## Crystals of space group P-3m1: formation energy and density of states near the Fermi level

Below are 17 crystals of space group P-3m1. We calculated their formation energy and density of states near the Fermi level with PBE, using VASP. The mean atomic mass is not a calculated result. It follows from the formula.

```
crystal     formation energy (eV/atom)  mean atomic mass (u)  DOS within 0.2 eV of the Fermi level (states/eV per atom)
Fe5Pd                             0.12                 64.27                                                      1.011
MnFe3Co2                          0.03                 56.72                                                      0.929
CoPtTe2                          -0.12                127.30                                                      0.758
Ti2NbO6                          -2.66                 31.63                                                      0.589
Zr2InSe3                         -1.01                 89.03                                                      0.588
Al3RhRu2                         -0.82                 64.33                                                      0.526
SrSn2Sb2                         -0.30                113.71                                                      0.519
VWN2                             -0.67                 65.70                                                      0.509
AlGa2P3                          -0.11                 43.23                                                      0.494
HfTaIn2Si2                        0.22                107.54                                                      0.482
MgCu2SiS4                        -0.36                 38.47                                                      0.421
ZrWMo2N4                         -0.57                 65.37                                                      0.388
NiAgSb2                          -0.12                102.52                                                      0.374
Zr2NbN3                          -1.51                 52.90                                                      0.370
Hf4Al2CN                         -0.91                 99.24                                                      0.360
HfNbAlC                          -0.65                 77.60                                                      0.319
Li5Al4                           -0.20                 15.85                                                      0.146
```

The formation energy does not tell you much about the density of states near the Fermi level here. We see no clear trend. 5 crystals in the table contain aluminium. Their mean density of states near the Fermi level is 0.369 states/eV per atom. For the others, the mean is 0.578 states/eV per atom. Some of these crystals are known only on paper. These calculations do not tell us which ones can be made.